For 9 crystals of space group I-42m that contain oxygen I calculated the density and lattice parameter a with RPBE, using VASP 6.6.1. The results are in the table.

| crystal | density (g/cm³) | a (Å) |
|---|---|---|
| ScAl2InO6 | 5.05 | 5.297 |
| SrTiAl2O6 | 4.51 | 5.344 |
| ScAl2GaO6 | 4.45 | 5.301 |
| CaTiAl2O6 | 3.92 | 5.258 |
| ScAl2BiO6 | 6.34 | 5.306 |
| YScAl2O6 | 4.62 | 5.259 |
| BaTiAl2O6 | 4.90 | 5.567 |
| LuScAl2O6 | 6.12 | 5.238 |
| TiAl2PbO6 | 6.27 | 5.393 |

I get the highest density for ScAl2BiO6, at 6.34 g/cm³, and the lowest density for CaTiAl2O6, at 3.92 g/cm³. I see no clear relation between density and lattice parameter a in this table.